**Crystals that contain cobalt: volume per atom, density and density of states near the Fermi level**

I ran rMS-RPBEl calculations in VASP 6.6.1 for 11 crystals that contain cobalt, and the table collects the resulting volume per atom, density and density of states near the Fermi level. The mean atomic mass is listed for reference. It is fixed by the formula rather than computed.

\begin{tabular}{lrrrrr}
\hline
crystal & structure & volume per atom (Å³) & density (g/cm³) & DOS within 0.2 eV of the Fermi level (states/eV per atom) & mean atomic mass (u) \\
\hline
CoSi & CsCl type & 10.7 & 6.8 & 0.57 & 43.51 \\
TaCo3 & Cu3Au type & 11.7 & 12.7 & 0.66 & 89.44 \\
Ti3Co4Cu & R-3m & 12.3 & 7.5 & 0.77 & 55.36 \\
V2Co & I4/mcm & 12.5 & 7.1 & 1.12 & 53.61 \\
Ti3Co4Rh & R-3m & 12.6 & 7.9 & 0.75 & 60.28 \\
Ti3Co4Pt & R-3m & 12.7 & 9.4 & 0.72 & 71.80 \\
Ti3Co4Ag & R-3m & 13.0 & 7.8 & 0.80 & 60.90 \\
CoMo2 & I4/mcm & 13.8 & 10.1 & 1.02 & 83.61 \\
Ta2Co & I4/mcm & 15.2 & 15.3 & 0.85 & 140.28 \\
Hf2Co & I4/mcm & 17.6 & 13.1 & 0.98 & 138.64 \\
CoTe2 & CdI2 type & 22.2 & 7.8 & 0.43 & 104.71 \\
\hline
\end{tabular}

If you compare mean atomic masses and volumes per atom, the crystals with the higher mean atomic masses mostly also have the larger volumes per atom. TaCo3 goes against this. Its mean atomic mass is higher than that of Ti3Co4Rh (89.44 u against 60.28 u), yet its volume per atom is smaller (11.7 Å³ against 12.6 Å³). Of all the entries, CoTe2 comes out with the largest volume per atom (22.2 Å³) and CoSi with the smallest (10.7 Å³).